For 10 crystals of space group Imm2 that contain selenium, the formation energy, Young's modulus and density were calculated with PET-OMAD-S using UPET. The results are given in the table below.

| crystal | formation energy (eV/atom) | Young's modulus (GPa) | density (g/cm³) |
|---|---|---|---|
| Mg5TeSe4 | −1.13 | 35.01 | 3.4 |
| ZnCd4Te3Se2 | −0.45 | 42.22 | 5.8 |
| Mg4Cd4Te3SeS4 | −0.81 | 38.79 | 4.3 |
| Zn5TeSe3S | −0.63 | 72.96 | 5.3 |
| ZnCd4Se3S2 | −0.61 | 46.58 | 5.3 |
| Cd5TeSe2S2 | −0.54 | 42.47 | 5.5 |
| Cd5TeSe4 | −0.52 | 39.44 | 5.7 |
| ZnCdHgSe3 | −0.47 | 49.20 | 6.5 |
| ZnCd4Se2S3 | −0.63 | 50.68 | 5.2 |
| Zn7Se6S | −0.69 | 75.48 | 5.2 |

With 6.5 g/cm³, ZnCdHgSe3 showed the highest density of all entries. At the other end, the density of Mg5TeSe4 was 3.4 g/cm³. Crystals with a higher density generally had a higher formation energy, although the trend was not strict. Compared with ZnCd4Te3Se2, ZnCdHgSe3 had a higher density (6.5 g/cm³ against 5.8 g/cm³) but a lower formation energy (−0.47 eV/atom against −0.45 eV/atom), contrary to the trend.